Below are 12 films with (001) faces with their surface energy and mean nearest-neighbour distance, all calculated with PET-OMat-S using UPET 0.3.1.

```
crystal,crystal structure,film,surface energy (J/m²),mean nearest-neighbour distance (Å)
NaClO4(001),Cmcm,10.7 Å,0.119,1.6170
MnSe2(001),Pa-3,5.8 Å,0.422,2.4234
Li(001),fcc,12.9 Å,0.437,3.0489
MnAl2ReSn2(001),P-4m2,12.2 Å,0.734,2.6649
Al12W(001),Im-3,7.6 Å,1.174,2.6989
YCrO3(001),Pnma,5.2 Å,1.497,2.0085
Ga3Fe(001),P4_2/mnm,9.8 Å,1.512,2.4184
FeNiSi2(001),P2_1,4.5 Å,1.548,2.2859
NiCu(001),C2/m,12.7 Å,1.959,2.4617
SiO2(001),rutile,16.2 Å,2.531,1.7377
Fe2Co2Ni(001),C2/m,10.9 Å,2.634,2.4556
Fe(001),bcc,5.7 Å,2.649,2.4467
```

No clear link between surface energy and mean nearest-neighbour distance appears in these data. Of these, Li(001) has the largest mean nearest-neighbour distance (3.0489 Å) and NaClO4(001) the smallest mean nearest-neighbour distance (1.6170 Å).